Below are band gaps of 15 crystals that contain oxygen. We calculated them with FLEUR at the LDA level. The geometries come from an earlier relaxation with PBE+D3(BJ). The column for mean atomic mass comes from the formula alone.

| crystal | band gap (eV) | mean atomic mass (u) |
|---|---|---|
| Cd2Au2O5 (P-3m1) | 0.0 | 77.64 |
| BaO (P4/nmm) | 3.3 | 76.66 |
| GaHgO2 (P4mm) | 0.0 | 75.58 |
| SnO (Cmce) | 1.1 | 67.35 |
| As2IBrO2 (P4mm) | 0.3 | 64.77 |
| CdO (zinc blende) | 0.0 | 64.20 |
| Nb2O5 (C2/c) | 2.6 | 37.97 |
| Nb2O5 (C2/m) | 2.2 | 37.97 |
| GeO2 (rutile) | 1.3 | 34.88 |
| ScGaO3 (P3m1) | 1.6 | 32.54 |
| Ca2O (R-3m) | 0.0 | 32.05 |
| AlCuO2 (P4/mmm) | 0.0 | 30.63 |
| MgGeO3 (P4mm) | 1.2 | 28.99 |
| TiAlO3 (P3m1) | 0.0 | 24.57 |
| ScAlO3 (P3m1) | 3.5 | 23.99 |

Knowing the band gap tells little about the mean atomic mass here.